## Calculated density of states near the Fermi level and defect formation energy of carbon vacancies

The table lists the density of states near the Fermi level and defect formation energy of 9 carbon vacancies. All values were calculated with PBEsol in the unnamed code.

| crystal | crystal structure | defect | DOS within 0.4 eV of the Fermi level (states/eV per atom) | defect formation energy (eV) |
|---|---|---|---|---|
| LaBC | I4mm | C vacancy, cell of 23 atoms | 0.427 | 0.3 |
| HfTa2NbC4 | C2/m | C vacancy (next to 1 Hf, 2 Nb and 3 Ta), cell of 31 atoms | 0.313 | 0.5 |
| Zr2Al4C5 | R-3m | C vacancy (next to 3 Al and 3 Zr), cell of 43 atoms | 0.163 | 0.8 |
| ZrTa2C3 | P-3m1 | C vacancy (next to 3 Ta and 3 Zr), cell of 23 atoms | 0.309 | 1.1 |
| HfTa4C5 | R-3m | C vacancy (site 1 of 3), cell of 39 atoms | 0.307 | 1.2 |
| Ta2Nb2C3 | R3m | C vacancy (next to 6 Ta), cell of 27 atoms | 0.423 | 1.7 |
| Ti8C5 | R-3m | C vacancy (site 3 of 3), cell of 25 atoms | 0.584 | 2.1 |
| Ti3SiC2 | P6_3/mmc | C vacancy, cell of 47 atoms | 0.344 | 2.3 |
| NbWCN | Pmm2 | C vacancy, cell of 31 atoms | 0.226 | 2.9 |

Within this table, the defect formation energy and the density of states near the Fermi level show no evident correlation. Across the table, the defect formation energy is highest for the C vacancy in NbWCN and lowest for the C vacancy in LaBC. The two values are 2.9 eV and 0.3 eV.

Defects here are uncharged. The pure elements serve as the reservoir for atoms added or removed.